The table lists the volume per atom and density of 20 crystals that contain copper, calculated with r2SCAN+D3(BJ)-ATM in the unnamed code. The mean atomic mass is not a calculated result. It follows from the chemical formula.

| crystal | structure | volume per atom (Å³) | density (g/cm³) | mean atomic mass (u) |
|---|---|---|---|---|
| CuAg3 | Cu3Au type | 15.72 | 10.22 | 96.79 |
| Cu3Ag | Cu3Au type | 12.82 | 9.67 | 74.63 |
| Cu3Sn | P6_3/mmc | 13.88 | 9.25 | 77.34 |
| AlCu7 | Fm-3m | 11.65 | 8.41 | 58.98 |
| CuBiH4 | Cmmm | 11.11 | 6.89 | 46.09 |
| In2CuSnO6 | P-6m2 | 12.41 | 6.80 | 50.79 |
| TiCu | P4/nmm | 13.93 | 6.64 | 55.71 |
| Cu3N | ReO3 type | 13.44 | 6.32 | 51.16 |
| GaCuTe2 | I-42d | 26.95 | 5.98 | 97.12 |
| GaCuO2 | P3m1 | 11.81 | 5.81 | 41.32 |
| Cu2ZnSnSe4 | I-4 | 22.81 | 5.71 | 78.38 |
| AlCuTe2 | Amm2 | 25.19 | 5.70 | 86.43 |
| Ga2CuPSe2 | I-4m2 | 21.03 | 5.16 | 65.32 |
| AlCuSe2 | I-42d | 21.35 | 4.83 | 62.12 |
| Cu2GeS3 | Cc | 18.05 | 4.54 | 49.32 |
| GaCuS2 | I-42d | 18.38 | 4.46 | 49.35 |
| Na2LiCuTe2 | P-6m2 | 23.51 | 4.37 | 61.94 |
| KNaY4Cu2S8 | Amm2 | 21.85 | 3.81 | 50.08 |
| CuH12C4N20F2 | P4nc | 9.00 | 2.09 | 11.33 |
| CuH12C4N20Cl2 | P4nc | 10.01 | 2.02 | 12.17 |

Crystals with a larger volume per atom tend to have a higher mean atomic mass. Counter to this, KNaY4Cu2S8 combines a larger volume per atom than Cu3Ag (21.85 Å³ against 12.82 Å³) with a lower mean atomic mass (50.08 u against 74.63 u).